### Crystals of space group P3m1: calculated formation energy and mean nearest-neighbour distance

For 10 crystals of space group P3m1, the formation energy and mean nearest-neighbour distance were calculated with rev-vdW-DF2 in Quantum ESPRESSO 7.5. The values are collected in the following table. The column with the mean atomic mass is derived from the formula and not from any calculation.

| crystal | mean atomic mass (u) | formation energy (eV/atom) | mean nearest-neighbour distance (Å) |
|---|---|---|---|
| GeBiSb3Te7 | 128 | -0.14 | 3.043 |
| Pb2Te5SeC | 127 | 0.37 | 2.897 |
| AlAuAsCl | 84 | -0.12 | 2.516 |
| Mo4Te3SeS4 | 81 | -0.62 | 2.513 |
| NbSiSnC | 63 | 0.45 | 2.273 |
| Si3GeC2 | 30 | 0.11 | 1.984 |
| ReMoSn2S8 | 65 | -0.39 | 2.509 |
| Hf3NbTe6Se2 | 129 | -0.71 | 2.807 |
| Nb2SeS3 | 60 | -1.12 | 2.500 |
| Re2Te2SeS | 123 | 0.03 | 2.577 |

The mean nearest-neighbour distance ranges from 1.984 Å for Si3GeC2 to 3.043 Å for GeBiSb3Te7. A crystal with a larger mean nearest-neighbour distance usually also has a higher mean atomic mass, with some exceptions. The trend does not hold for GeBiSb3Te7 and Hf3NbTe6Se2. Although the mean nearest-neighbour distance of GeBiSb3Te7 is larger, at 3.043 Å compared with 2.807 Å, its mean atomic mass is lower: 128 u against 129 u. Calculations of this kind do not show whether all of these crystals can be made, and some of them exist only on paper.